# Sheets that contain tungsten: calculated mean nearest-neighbour distance and layer spacing

We report the mean nearest-neighbour distance and layer spacing of 16 sheets that contain tungsten. All values were obtained from SevenNet-l3i5+D3(BJ) calculations performed with SevenNet 0.13.0.

```
crystal        form  mean nearest-neighbour distance (Å)  layer spacing (Å)
V2WMoO10   2 layers                                1.752             4.2857
W2MoS6     2 layers                                2.402             5.9484
WMo2S6     2 layers                                2.401             5.9767
WMo3S8     2 layers                                2.402             5.9873
W3MoSe2S6  2 layers                                2.427             6.0430
WMoS4      3 layers                                2.404             6.0508
WSeS       5 layers                                2.455             6.0557
WS2        4 layers                                2.410             6.0646
WMo2Se2S4  2 layers                                2.433             6.0697
WMo2Se3S3  2 layers                                2.448             6.0971
WMoSe2S2   2 layers                                2.452             6.1990
W4Se7S     2 layers                                2.499             6.2767
WSe2       3 layers                                2.539             6.3286
WMoSe4     2 layers                                2.535             6.3436
W2Se3S     2 layers                                2.478             6.3738
WMoTeSe3   2 layers                                2.568             6.4395
```

A larger mean nearest-neighbour distance is, for the most part, accompanied by a larger layer spacing. One departure from the trend concerns WSeS and WMo2Se2S4: the mean nearest-neighbour distance of WSeS is larger (2.455 Å versus 2.433 Å), yet its layer spacing (6.0557 Å) is smaller than that of WMo2Se2S4 (6.0697 Å). Of all entries, WMoTeSe3 shows the largest mean nearest-neighbour distance, 2.568 Å, whereas the mean nearest-neighbour distance of V2WMoO10, 1.752 Å, is the smallest.